Below are 7 crystals that contain zirconium. For each, the formation energy, elastic constant C33 and elastic constant C11 were calculated. The calculations used r2SCAN in the unnamed code.

| crystal | formation energy (eV/atom) | C33 (GPa) | C11 (GPa) |
|---|---|---|---|
| Zr3HfN4 (I4/mmm) | -1.9303 | 565.94 | 570.78 |
| ZrHfTi2N4 (I-4m2) | -1.8869 | 562.06 | 574.90 |
| ZrHfCO (P4/mmm) | -1.8091 | 559.73 | 386.15 |
| Zr2TiTaN4 (P4/mmm) | -1.6676 | 588.42 | 595.15 |
| ZrSn3S8 (R-3m) | -0.7884 | 86.81 | 86.43 |
| ZrCuN2 (P3m1) | -0.6946 | 333.18 | 321.07 |
| Zr2RuSi (P6_3/mmc) | -0.2765 | 196.30 | 111.86 |

The elastic constant C33 ranges from 86.81 GPa for ZrSn3S8 to 588.42 GPa for Zr2TiTaN4. Where the elastic constant C11 is higher, the elastic constant C33 is mostly higher too. ZrHfTi2N4 is an exception. Its elastic constant C11 is higher than that of Zr3HfN4, 574.90 GPa against 570.78 GPa. Yet its elastic constant C33 is lower, 562.06 GPa against 565.94 GPa. 3 crystals in the table contain hafnium. Their mean elastic constant C33 is 562.58 GPa. The others average 301.18 GPa. Not every crystal here is known to be makeable. Some exist only on paper. Calculations like these cannot settle that.